### Crystals of space group P3m1: calculated density of states near the Fermi level and volume per atom

Listed here are 11 crystals of space group P3m1 together with their density of states near the Fermi level and volume per atom, as calculated in VASP at the r2SCAN level. No calculation is needed for the mean atomic mass, which is determined by the formula.

| crystal | DOS within 0.2 eV of the Fermi level (states/eV per atom) | mean atomic mass (u) | volume per atom (Å³) |
|---|---|---|---|
| Ta2VWN4 | 0.244 | 81.59 | 10.1 |
| TaWC | 0.319 | 125.60 | 13.1 |
| HfTiSnN3 | 0.084 | 64.51 | 13.5 |
| Ni2Ir3RuSi3 | 0.647 | 97.71 | 14.2 |
| Ta2Cu3Ag | 0.602 | 110.07 | 15.1 |
| Ge2C | 0.141 | 52.42 | 15.1 |
| AlIn2AsN2 | 0.204 | 59.93 | 17.7 |
| ZrSi3Ge3C | 0.057 | 50.67 | 19.8 |
| Ge6SnC | 0.045 | 70.81 | 21.1 |
| Si5GeSn2 | 0.179 | 56.31 | 23.8 |
| GaAuSe2 | 0.234 | 106.16 | 25.8 |

The density of states near the Fermi level is highest for Ni2Ir3RuSi3, at 0.647 states/eV per atom, and lowest for Ge6SnC, at 0.045 states/eV per atom. As a rule, though not always, a higher density of states near the Fermi level comes with a higher mean atomic mass. The tendency does not hold for Ge2C and Ge6SnC. Although Ge2C has a higher density of states near the Fermi level (0.141 states/eV per atom, against 0.045 states/eV per atom for Ge6SnC), its mean atomic mass of 52.42 u is lower than the 70.81 u of Ge6SnC. Ni2Ir3RuSi3 and TaWC also run against the trend: Ni2Ir3RuSi3 has the higher density of states near the Fermi level (0.647 states/eV per atom against 0.319 states/eV per atom), yet its mean atomic mass of 97.71 u is lower than that of TaWC (125.60 u). Splitting the table, the 4 crystals that contain germanium give a mean density of states near the Fermi level of 0.105 states/eV per atom, while the others give 0.333 states/eV per atom.